# Data set of density, maximum zone-centre phonon frequency without LO shift, minimum optical phonon frequency and mean nearest-neighbour distance for crystals that contain antimony

Each row of the table is one of 10 crystals that contain antimony, and the columns give the density, maximum zone-centre phonon frequency without LO shift, minimum optical phonon frequency and mean nearest-neighbour distance. All values come from calculations with PET-MAD-S 1.6, run in UPET.

```
crystal        structure  density (g/cm³)  max. phonon at Γ, no LO shift (cm⁻¹)  min. optical phonon at Γ (cm⁻¹)  mean nearest-neighbour distance (Å)
AlB3Sb2N2             Cm             5.22                                  1234                              -48                                1.769
Al2GaSbP2           P3m1             3.68                                   420                               63                                2.411
Al4In4Sb3AsP4        R3m             4.41                                   414                               41                                2.474
Mg4AlSb             R-3m             2.73                                   317                               78                                2.801
Cs2Mg2SbP           P4mm             3.99                                   291                               55                                3.074
Ga6Sb5As              Cm             5.48                                   238                               49                                2.592
GaSbAs2            P-4m2             5.06                                   212                               47                                2.570
Hf3W3Sb2             R32            14.89                                   209                               77                                2.718
Na3Sb           P6_3/mmc             2.73                                   207                               41                                3.112
In7Sb              P-6m2             7.23                                   109                              -36                                3.333
```

As a general tendency, the maximum zone-centre phonon frequency without LO shift is lower where the mean nearest-neighbour distance is larger. Not every pair follows the trend. Mg4AlSb, whose mean nearest-neighbour distance is larger than that of GaSbAs2 (2.801 Å versus 2.570 Å), has a maximum zone-centre phonon frequency without LO shift of 317 cm⁻¹, which is higher than the 212 cm⁻¹ found for GaSbAs2. In7Sb has the largest mean nearest-neighbour distance in this set, 3.333 Å, while AlB3Sb2N2 has the smallest, 1.769 Å.

Some entries in the phonon frequency column are negative. These stand for imaginary frequencies, and they show that the structure, as given, is not stable.